### Crystals with the cubic perovskite structure: lattice parameters a

For 8 crystals with the cubic perovskite structure, the lattice parameters a below were calculated with r2SCAN+SOC using the unnamed plane-wave code. The mean atomic mass is taken from the formula, not from any calculation.

```
crystal  a (Å)  mean atomic mass (u)
SrTaO3    4.03                  63.3
AlBiO3    3.76                  56.8
NaTaO3    3.94                  50.4
SrHfO3    4.12                  62.8
HfPbO3    4.13                  86.7
BaSnO3    4.13                  60.8
CaHfO3    4.08                  53.3
CsSnI3    6.25                 126.5
```

- The lattice parameter a mostly follows the mean atomic mass, being larger in crystals whose mean atomic mass is higher.
- The tendency fails for SrTaO3 compared with BaSnO3: mean atomic mass 63.3 u against 60.8 u, yet lattice parameter a 4.03 Å against 4.13 Å, so its lattice parameter a is smaller despite its higher mean atomic mass.
- The lattice parameter a is largest for CsSnI3 and smallest for AlBiO3, at 6.25 Å and 3.76 Å.